### The band gap and density of elemental crystals

The following table contains the band gap and density of 8 elemental crystals. These values were obtained by calculation with HSE06+D3, run in VASP.

```
crystal,band gap (eV),density (g/cm³)
S (R-3),3.43,2.0
Kr (fcc),8.64,2.5
Kr (bcc),8.64,2.5
Kr (hcp),8.65,2.5
N (P4_2/mnm),9.08,1.1
N (P6_3/mmc),9.24,1.1
N (R-3c),9.53,1.1
N (Immm),9.56,1.1
```

No crystal in the table exceeded N (Immm) in band gap (9.56 eV), and none fell below S (3.43 eV). On the whole, where the band gap was larger, the density was lower.

Compared with S, Kr (hcp) had a larger band gap, 8.65 eV against 3.43 eV, and yet a higher density, 2.5 g/cm³ against 2.0 g/cm³, contrary to the tendency. Splitting the table gave a mean band gap of 9.35 eV for the 4 crystals that contain nitrogen and of 7.34 eV for the others.